### Table of longitudinal speed of sound and elastic constant C11 for crystals of two elements

The longitudinal speed of sound and elastic constant C11 listed here for 11 crystals of two elements are calculated values (PET-OMat-S, UPET 0.3.1). Unlike the other columns, the mean atomic mass is fixed by the formula alone.

| crystal | structure | longitudinal speed of sound (km/s) | C11 (GPa) | mean atomic mass (u) |
|---|---|---|---|---|
| AlN | rock salt | 10.9 | 379 | 20.5 |
| NiB | CsCl type | 6.8 | 316 | 34.8 |
| NiSi2 | fluorite | 6.4 | 180 | 38.3 |
| MoSi | CsCl type | 6.1 | 246 | 62.0 |
| CoGe2 | I4/mcm | 5.2 | 255 | 68.1 |
| RuTe2 | Pa-3 | 4.9 | 237 | 118.8 |
| YGa2 | P6/mmm | 4.7 | 162 | 76.1 |
| Hf2C | CdI2 type | 4.1 | 311 | 123.0 |
| In2Ni | I4/mcm | 3.2 | 105 | 96.1 |
| LaBi | rock salt | 3.1 | 111 | 173.9 |
| Ag2Cl | CdI2 type | 3.1 | 57 | 83.7 |

Sorting by longitudinal speed of sound roughly reverses the order by mean atomic mass, with lower mean atomic masses mostly among crystals of higher longitudinal speed of sound. The tendency fails for Hf2C compared with Ag2Cl. Its longitudinal speed of sound is higher (4.1 km/s against 3.1 km/s), but its mean atomic mass is higher (123.0 u against 83.7 u).